Below are 12 point defects in crystals that contain aluminium. For each one the table gives the distance to the site's neighbours and change in volume per atom, as calculated with PET-MAD-S 1.6 in UPET 0.3.1.

| crystal | crystal structure | defect | mean distance to neighbours (Å) | change in volume (%) |
|---|---|---|---|---|
| ScAl2 | cubic Laves | Mg-doped, cell of 24 atoms | 3.168 | 0.1 |
| InAlSb2 | P-4m2 | Te-doped, cell of 32 atoms | 2.858 | 0.4 |
| TiTaAl2 | Cmmm | Mo-doped, cell of 36 atoms | 2.827 | -0.6 |
| LiAl | Fd-3m | Cu-doped, cell of 32 atoms | 2.657 | -0.7 |
| Al3Ga3Sb4As2 | Cm | 25% Sn | 2.625 | 0.1 |
| TiAlRu2 | Heusler | Ga-doped, cell of 32 atoms | 2.612 | 0.0 |
| AlBSb2 | P-4m2 | 25% Zn | 2.563 | 5.3 |
| LaAlNi4 | P-6m2 | Sn-doped, cell of 36 atoms | 2.544 | 1.6 |
| AlGa2SbAs2 | Cm | 8.33% Ge | 2.420 | 0.0 |
| Ti4NbAl2C3 | R3m | 6.25% V | 2.045 | -0.8 |
| Al2GaN3 | P6_3mc | Zn-doped, cell of 48 atoms | 1.992 | 0.3 |
| Al2PN | R3m | Si-doped, cell of 52 atoms | 1.794 | -0.2 |

There is no obvious link between change in volume per atom and distance to the site's neighbours among these crystals. The largest distance to the site's neighbours in the table belongs to Mg-doped ScAl2 (3.168 Å). The smallest distance to the site's neighbours belongs to Si-doped Al2PN (1.794 Å).